## Results for crystals of space group P4/mmm that contain aluminium: maximum zone-centre phonon frequency without LO shift, bulk modulus, Young's modulus and transverse speed of sound

For 19 crystals of space group P4/mmm that contain aluminium, the maximum zone-centre phonon frequency without LO shift, bulk modulus, Young's modulus and transverse speed of sound were calculated with r2SCAN in the unnamed plane-wave code. The results follow.

```json
[
  {"crystal": "AlIr2W", "max. phonon at Γ, no LO shift (cm⁻¹)": 372, "bulk modulus (GPa)": 299.79, "Young's modulus (GPa)": 450, "transverse speed of sound (km/s)": 3.21},
  {"crystal": "Al5RhMo2", "max. phonon at Γ, no LO shift (cm⁻¹)": 375, "bulk modulus (GPa)": 164.82, "Young's modulus (GPa)": 188, "transverse speed of sound (km/s)": 3.46},
  {"crystal": "V2AlFe3", "max. phonon at Γ, no LO shift (cm⁻¹)": 400, "bulk modulus (GPa)": 197.39, "Young's modulus (GPa)": 302, "transverse speed of sound (km/s)": 4.15},
  {"crystal": "Al6CuW", "max. phonon at Γ, no LO shift (cm⁻¹)": 371, "bulk modulus (GPa)": 124.45, "Young's modulus (GPa)": 86, "transverse speed of sound (km/s)": 2.33},
  {"crystal": "Sc3AlN4", "max. phonon at Γ, no LO shift (cm⁻¹)": 774, "bulk modulus (GPa)": 218.01, "Young's modulus (GPa)": 407, "transverse speed of sound (km/s)": 6.37},
  {"crystal": "Al5RhWMo", "max. phonon at Γ, no LO shift (cm⁻¹)": 376, "bulk modulus (GPa)": 171.29, "Young's modulus (GPa)": 191, "transverse speed of sound (km/s)": 3.16},
  {"crystal": "TiAlC2", "max. phonon at Γ, no LO shift (cm⁻¹)": 605, "bulk modulus (GPa)": 227.37, "Young's modulus (GPa)": 304, "transverse speed of sound (km/s)": 5.38},
  {"crystal": "Al5AgWMo", "max. phonon at Γ, no LO shift (cm⁻¹)": 363, "bulk modulus (GPa)": 157.45, "Young's modulus (GPa)": 247, "transverse speed of sound (km/s)": 3.75},
  {"crystal": "YAlN2", "max. phonon at Γ, no LO shift (cm⁻¹)": 628, "bulk modulus (GPa)": 188.87, "Young's modulus (GPa)": 343, "transverse speed of sound (km/s)": 5.38},
  {"crystal": "TaAl5CuW", "max. phonon at Γ, no LO shift (cm⁻¹)": 385, "bulk modulus (GPa)": 156.30, "Young's modulus (GPa)": 248, "transverse speed of sound (km/s)": 3.58},
  {"crystal": "TiAl2Rh", "max. phonon at Γ, no LO shift (cm⁻¹)": 395, "bulk modulus (GPa)": 158.23, "Young's modulus (GPa)": 190, "transverse speed of sound (km/s)": 3.55},
  {"crystal": "Ti2AlRu", "max. phonon at Γ, no LO shift (cm⁻¹)": 329, "bulk modulus (GPa)": 163.04, "Young's modulus (GPa)": 162, "transverse speed of sound (km/s)": 3.14},
  {"crystal": "Ti2NbAl5", "max. phonon at Γ, no LO shift (cm⁻¹)": 343, "bulk modulus (GPa)": 124.62, "Young's modulus (GPa)": 210, "transverse speed of sound (km/s)": 4.51},
  {"crystal": "Al4GaCo5", "max. phonon at Γ, no LO shift (cm⁻¹)": 427, "bulk modulus (GPa)": 199.74, "Young's modulus (GPa)": 320, "transverse speed of sound (km/s)": 4.32},
  {"crystal": "Al4Ni3Ru", "max. phonon at Γ, no LO shift (cm⁻¹)": 429, "bulk modulus (GPa)": 187.65, "Young's modulus (GPa)": 261, "transverse speed of sound (km/s)": 3.95},
  {"crystal": "ScAl2GaN4", "max. phonon at Γ, no LO shift (cm⁻¹)": 794, "bulk modulus (GPa)": 240.56, "Young's modulus (GPa)": 434, "transverse speed of sound (km/s)": 6.06},
  {"crystal": "TaAl2Ru3", "max. phonon at Γ, no LO shift (cm⁻¹)": 383, "bulk modulus (GPa)": 236.76, "Young's modulus (GPa)": 325, "transverse speed of sound (km/s)": 3.49},
  {"crystal": "Sc2AlCo", "max. phonon at Γ, no LO shift (cm⁻¹)": 291, "bulk modulus (GPa)": 85.45, "Young's modulus (GPa)": 123, "transverse speed of sound (km/s)": 3.44},
  {"crystal": "ZrTaAl2", "max. phonon at Γ, no LO shift (cm⁻¹)": 315, "bulk modulus (GPa)": 135.54, "Young's modulus (GPa)": 180, "transverse speed of sound (km/s)": 3.04}
]
```

The maximum zone-centre phonon frequency without LO shift and the transverse speed of sound broadly increase together across the table. An exception is TiAl2Rh. With a higher maximum zone-centre phonon frequency without LO shift than Ti2NbAl5 (395 cm⁻¹ and 343 cm⁻¹), it has the lower transverse speed of sound (3.55 km/s and 4.51 km/s). Al6CuW and Sc2AlCo form a further exception. Although Al6CuW has a higher maximum zone-centre phonon frequency without LO shift (371 cm⁻¹, compared with 291 cm⁻¹ for Sc2AlCo), its transverse speed of sound is lower: 2.33 km/s, compared with 3.44 km/s.

Not all of these crystals need be attainable in practice. Calculations of this type cannot decide that, and some exist only on paper.